Formation energy and lattice parameter a of crystals of space group P4/mbm that contain gallium

The 7 crystals of space group P4/mbm that contain gallium in the following table were each treated with PBE in GPAW, and the table shows the calculated formation energy and lattice parameter a.

<table>
<tr><th>crystal</th><th>formation energy (eV/atom)</th><th>a (Å)</th></tr>
<tr><td>Zr3Ga2</td><td>-0.5428</td><td>7.3641</td></tr>
<tr><td>GaTlTeSe</td><td>-0.4610</td><td>8.4401</td></tr>
<tr><td>GaInTeSe</td><td>-0.3943</td><td>8.3672</td></tr>
<tr><td>Nb3Ga2</td><td>-0.3604</td><td>6.9459</td></tr>
<tr><td>Ga2TeSe</td><td>-0.3397</td><td>8.0233</td></tr>
<tr><td>Ga5Mo2</td><td>-0.1130</td><td>9.1315</td></tr>
<tr><td>Ga3Ge2</td><td>0.1518</td><td>7.1632</td></tr>
</table>

For this set of crystals, the lattice parameter a neither rises nor falls consistently with the formation energy. Of the crystals in the table, Ga5Mo2 has the largest lattice parameter a (9.1315 Å) and Nb3Ga2 the smallest lattice parameter a (6.9459 Å).